Listed here are 10 crystals of space group P-3m1 with their mean nearest-neighbour distance, density and density of states near the Fermi level. These are calculated values, obtained with r2SCAN in VASP, not measurements.

| crystal | mean nearest-neighbour distance (Å) | density (g/cm³) | DOS within 0.2 eV of the Fermi level (states/eV per atom) |
|---|---|---|---|
| Pt3Mo2 | 2.74 | 16.55 | 1.156 |
| PtRu4 | 2.64 | 14.29 | 0.925 |
| HfMo2N3 | 2.21 | 10.78 | 0.490 |
| GaAuTe2 | 2.91 | 8.70 | 0.430 |
| SrCd2Bi2 | 3.07 | 7.41 | 0.048 |
| Ti4Ru2CN | 2.24 | 7.00 | 0.468 |
| AlIn2Sb3 | 2.95 | 6.45 | 0.559 |
| NaCu4S4 | 2.29 | 4.47 | 0.251 |
| SrSi2Ge2 | 2.60 | 4.19 | 0.219 |
| GaBP2 | 2.19 | 4.09 | 0.284 |

The density ranges from 4.09 g/cm³ for GaBP2 to 16.55 g/cm³ for Pt3Mo2. Broadly, the density of states near the Fermi level follows the density: a higher density mostly goes with a higher density of states near the Fermi level. GaAuTe2 and AlIn2Sb3 show an exception. The density is higher for GaAuTe2 (8.70 g/cm³, against 6.45 g/cm³ for AlIn2Sb3), yet the density of states near the Fermi level of GaAuTe2 is lower: 0.430 states/eV per atom against 0.559 states/eV per atom.